Calculated band gaps for crystals of space group R-3

VASP calculations at the r2SCAN level provide the band gaps listed here for 13 crystals of space group R-3. LDA was used beforehand to relax the crystal structures. Unlike the other columns, the mean atomic mass comes directly from the formula.

| crystal | band gap (eV) | mean atomic mass (u) |
|---|---|---|
| LiAlC2O6 | 5.435 | 15.39 |
| CaMg3O8 | 3.945 | 20.08 |
| AlCuC2O6 | 1.473 | 21.05 |
| AlAgC2O6 | 3.656 | 25.49 |
| MgGeO3 | 4.983 | 28.99 |
| AlAuC2O6 | 1.984 | 34.40 |
| MnAuC2O6 | 0.000 | 37.19 |
| GaAuC2O6 | 1.808 | 38.67 |
| AuRuC2O6 | 0.000 | 41.81 |
| SiPbF6 | 6.293 | 43.66 |
| La2ScAlO6 | 5.039 | 44.58 |
| Ba3CaO8 | 3.105 | 48.34 |
| La2YAlO6 | 4.953 | 48.97 |

For this set of crystals, mean atomic mass and band gap vary without any clear connection. The series AlCuC2O6 1.473 eV, AlAgC2O6 3.656 eV, AlAuC2O6 1.984 eV changes one element down a group, yet the band gap does not move steadily either way.